# Crystals of space group R3 and their calculated minimum direct gap, maximum atomic spin moment and formation energy

Below are the minimum direct gap, maximum atomic spin moment and formation energy of 13 crystals of space group R3. They were calculated with PBE. The program was GPAW 26.7.0. The column for mean atomic mass needs no calculation. It is taken from the chemical formula.

| crystal | minimum direct gap (eV) | mean atomic mass (u) | max. spin moment of an atom (μB) | formation energy (eV/atom) |
|---|---|---|---|---|
| ZrFe2PbO6 | 1.0 | 51 | 3.73 | −1.7794 |
| ZrTiMn2O6 | 1.6 | 34 | 4.32 | −2.4328 |
| TiFe2PbO6 | 0.8 | 46 | 3.71 | −1.6639 |
| HfTiMn2O6 | 1.5 | 43 | 4.29 | −2.4474 |
| AlNi2SbO6 | 0.9 | 36 | 1.51 | −1.4540 |
| HfMn2SnO6 | 1.1 | 50 | 4.29 | −2.0070 |
| Fe2SnPbO6 | 0.6 | 53 | 3.73 | −1.2421 |
| ZrMn2SnO6 | 1.2 | 42 | 4.28 | −2.0008 |
| HfFe2PbO6 | 1.0 | 59 | 3.74 | −1.7800 |
| BaHfFe2O6 | 1.0 | 52 | 3.72 | −2.1498 |
| BaZrFe2O6 | 1.0 | 44 | 3.71 | −2.1505 |
| LaFe2BiO6 | 0.9 | 56 | 3.70 | −1.7847 |
| TiFe2RuO6 | 0.2 | 36 | 3.59 | −1.5888 |

ZrTiMn2O6 has the largest maximum atomic spin moment in the table, at 4.32 μB. AlNi2SbO6 has the smallest, at 1.51 μB. Where the minimum direct gap is larger, the maximum atomic spin moment is usually larger too. BaZrFe2O6 and Fe2SnPbO6 form an exception. BaZrFe2O6 has the larger minimum direct gap of the two, with 1.0 eV against 0.6 eV. Its maximum atomic spin moment, however, is smaller, with 3.71 μB against 3.73 μB. The 4 crystals that contain manganese have a mean maximum atomic spin moment of 4.29 μB. The remaining crystals have a mean of 3.46 μB.